# Crystals that contain nitrogen: mean nearest-neighbour distance, formation energy, bulk modulus and band gap

Values: mean nearest-neighbour distance, formation energy, bulk modulus and band gap of 13 crystals that contain nitrogen, obtained from PBE+D3(BJ) calculations run in the unnamed code.

```
crystal              mean nearest-neighbour distance (Å)  formation energy (eV/atom)  bulk modulus (GPa)  band gap (eV)
ZrTiTe2N (R3m)                                      2.47                       -1.09                63.5          0.000
AlBAsN (P-6m2)                                      1.88                       -0.17                79.0          0.000
AlBPN (P-6m2)                                       1.82                       -0.44                84.0          0.147
AlBSbN (P-6m2)                                      2.00                        0.33                74.1          0.000
Zr2TiSnN4Cl4 (Fmm2)                                 2.20                       -1.36                39.8          1.319
Ti4BrN4Cl3 (Fmm2)                                   2.16                       -1.59                46.2          0.599
B4PN3 (P-6m2)                                       1.57                       -0.23               105.6          0.306
GaBAsN (P-6m2)                                      1.90                        0.18                73.1          0.000
BiSbN2F2 (C2/c)                                     2.10                       -0.72                66.6          1.842
Ti2BrN2Cl (Pmm2)                                    2.17                       -1.56                46.6          0.593
MgZn2Si3N6 (Cm)                                     1.78                       -0.68               171.6          1.023
Al4B4As3PN4 (P-6m2)                                 1.85                       -0.24                80.1          0.000
InBAsN (P-6m2)                                      2.01                        0.50                65.3          0.000
```

The band gap mostly falls as the formation energy rises: a higher formation energy tends to come with a smaller band gap. B4PN3 goes against this: its formation energy is higher than that of ZrTiTe2N (-0.23 eV/atom against -1.09 eV/atom), yet its band gap is larger (0.306 eV against 0.000 eV). Some of these crystals exist only on paper, and calculations like these do not show which of them can be made.